For 8 crystals that contain oxygen, the minimum optical phonon frequency, mean nearest-neighbour distance and maximum zone-centre phonon frequency without LO shift listed in the table are results of calculations carried out with Quantum ESPRESSO 7.5 at the PBE level.

| crystal | structure | min. optical phonon at Γ (cm⁻¹) | mean nearest-neighbour distance (Å) | max. phonon at Γ, no LO shift (cm⁻¹) |
|---|---|---|---|---|
| GeSnO4 | Cmmm | 119.35 | 1.951 | 746.99 |
| BSbO4 | P6_422 | -144.90 | 1.543 | 1031.26 |
| CuBiSeO | P4/nmm | 41.59 | 2.437 | 401.56 |
| GeO2 | P4_32_12 | 65.01 | 1.766 | 892.74 |
| BAsO4 | I-4 | 200.71 | 1.523 | 915.68 |
| K2O | antifluorite | 151.25 | 2.795 | 192.85 |
| MgO | Pm-3n | 189.44 | 1.992 | 665.35 |
| LaAgSeO | P3m1 | 43.18 | 2.482 | 281.88 |

Taken together, the entries show the mean nearest-neighbour distance falling as the maximum zone-centre phonon frequency without LO shift grows in most cases, so that a higher maximum zone-centre phonon frequency without LO shift mostly goes with a smaller mean nearest-neighbour distance. A counterexample is provided by BSbO4, whose maximum zone-centre phonon frequency without LO shift is higher than that of BAsO4 (1031.26 cm⁻¹ against 915.68 cm⁻¹) while its mean nearest-neighbour distance is larger (1.543 Å against 1.523 Å). The largest mean nearest-neighbour distance in the set belongs to K2O (2.795 Å), and the smallest to BAsO4 (1.523 Å). Imaginary phonon frequencies appear in the table with a negative sign. Wherever they occur, the structure in its present form is not stable.